Calculated longitudinal speed of sound, mean nearest-neighbour distance and bulk modulus for crystals that contain tin

The table below lists the longitudinal speed of sound, mean nearest-neighbour distance and bulk modulus of 12 crystals that contain tin, all calculated with SevenNet-0 in SevenNet.

| crystal | longitudinal speed of sound (km/s) | mean nearest-neighbour distance (Å) | bulk modulus (GPa) |
|---|---|---|---|
| CdSn2Pb3Te6 (Cmmm) | 2.9 | 3.14 | 36.9 |
| ZrNiSn (half-Heusler) | 4.5 | 2.67 | 116.4 |
| MgZnSn2As4 (Aem2) | 3.8 | 2.54 | 46.5 |
| Li2MgSnSe2S2 (Pc) | 3.9 | 2.47 | 30.6 |
| HfGeSn2O8 (Cm) | 5.8 | 1.99 | 151.0 |
| GeSnO4 (Cmmm) | 7.2 | 1.95 | 196.6 |
| SiGeSn2N4 (Pma2) | 5.0 | 1.92 | 89.3 |
| Mg3Si2Ge2SnN8 (P1) | 7.1 | 1.89 | 130.4 |
| SiGe2SnO8 (P-1) | 8.0 | 1.86 | 213.0 |
| Ge2SnO6 (C2) | 3.5 | 1.79 | 29.1 |
| CdSi2SnO6 (C2/c) | 5.2 | 1.77 | 82.5 |
| SnSiO4 (I4_1/amd) | 7.7 | 1.72 | 193.8 |

Comparing the columns, crystals with a higher longitudinal speed of sound mostly have a higher bulk modulus as well. Compare CdSi2SnO6 and ZrNiSn. CdSi2SnO6 has the higher longitudinal speed of sound, 5.2 km/s against 4.5 km/s. But its bulk modulus, 82.5 GPa, is lower than the 116.4 GPa of ZrNiSn. The highest longitudinal speed of sound in the table belongs to SiGe2SnO8 (8.0 km/s). The lowest belongs to CdSn2Pb3Te6 (2.9 km/s).

Whether every crystal here can actually be made is not something these calculations show. Some of them are known only on paper.